A look at maximum gap near the Fermi level and defect formation energy in oxygen vacancies

What follows are the calculated maximum gap near the Fermi level and defect formation energy of 9 oxygen vacancies. The method was PBE, and the program was GPAW.

| crystal | crystal structure | defect | max. gap near the Fermi level (eV) | defect formation energy (eV) |
|---|---|---|---|---|
| ZrHfGe2O8 | I-4 | O vacancy (site 1 of 2), cell of 23 atoms | 2.58 | 3.7 |
| CaZrNb2O8 | C2 | O vacancy (site 1 of 4), cell of 23 atoms | 2.37 | 5.4 |
| Mg5ZnO6 | P2/m | O vacancy (site 3 of 4), cell of 23 atoms | 2.21 | 5.3 |
| MgZn5O6 | P31m | O vacancy (site 2 of 3), cell of 35 atoms | 1.81 | 3.7 |
| LuVO4 | I4_1/a | O vacancy, cell of 23 atoms | 1.78 | 4.9 |
| Ta2O5 | Cmmm | O vacancy (site 2 of 3), cell of 27 atoms | 1.56 | 1.8 |
| ScZnInO4 | Imma | O vacancy (next to 2 In, 1 Sc and 1 Zn), cell of 27 atoms | 1.38 | 4.1 |
| La2TiZnO6 | R-3 | O vacancy, cell of 29 atoms | 1.34 | 4.8 |
| Ba3ZrSnO7 | I4mm | O vacancy (next to 1 Sn), cell of 23 atoms | 1.01 | 4.4 |

The maximum gap near the Fermi level spans a range from 1.01 eV for the O vacancy in Ba3ZrSnO7 to 2.58 eV for the O vacancy in ZrHfGe2O8. The maximum gap near the Fermi level and the defect formation energy do not follow each other in any obvious way.